Below you'll find 10 bismuth-doped crystals that contain silicon with their gap between filled and empty levels and distance to the site's neighbours. These are calculated values. The method was r2SCAN+rVV10, run in the unnamed plane-wave code.

\begin{tabular}{lrrrr}
\hline
crystal & crystal structure & defect & gap between filled and empty levels (eV) & mean distance to neighbours (Å) \\
\hline
In2Si2O7 & C2/m & Bi-doped, cell of 33 atoms & 3.56 & 2.3656 \\
SiO2 & I-42d & Bi-doped, cell of 48 atoms & 0.81 & 2.0965 \\
SiS2 & Ibam & Bi-doped, cell of 48 atoms & 0.38 & 2.5870 \\
SiN2 & Pa-3 & Bi-doped, cell of 48 atoms & 0.25 & 2.1860 \\
CuSiO3 & Pmma & Bi-doped, cell of 30 atoms & 0.23 & 2.0792 \\
Si & Ia-3 & Bi-doped, cell of 64 atoms & 0.00 & 2.6792 \\
CdSiP2 & I-42d & Bi-doped, cell of 40 atoms & 0.00 & 2.7598 \\
WSi2 & P6\_222 & Bi-doped, cell of 27 atoms & 0.00 & 2.7591 \\
Si11Ge3 & Cm & Bi-doped, cell of 28 atoms & 0.00 & 2.6680 \\
Si3Ge3Sn2 & Cm & Bi-doped, cell of 32 atoms & 0.00 & 2.7177 \\
\hline
\end{tabular}

Crystals with a larger gap between filled and empty levels mostly have a smaller distance to the site's neighbours. It is a tendency, not a strict rule. Bi-doped In2Si2O7 is one case that doesn't fit. Its gap between filled and empty levels of 3.56 eV is larger than the 0.23 eV of Bi-doped CuSiO3. Its distance to the site's neighbours of 2.3656 Å is larger than the 2.0792 Å of Bi-doped CuSiO3.